The table lists the lattice parameter a and degree of spin polarisation near the Fermi level of 10 crystals with the half-Heusler structure, calculated with PBEsol in VASP.

```
crystal,a (Å),degree of spin polarisation (%)
MgMnBi,6.4907,78
ErNiSb,6.2572,92
PtReSb,6.1571,7
MnGaPt,5.8975,57
TiFeSb,5.8718,65
PdMoSi,5.8519,36
VPtSi,5.7602,95
NiReGe,5.5883,37
CoRuSi,5.4357,1
VNiSi,5.4204,78
```

No crystal here exceeds MgMnBi in lattice parameter a, and none falls below VNiSi. The degree of spin polarisation near the Fermi level does not follow the lattice parameter a in any recognisable way within this table. The 4 crystals that contain silicon have a mean lattice parameter a of 5.6170 Å, the others one of 6.0438 Å.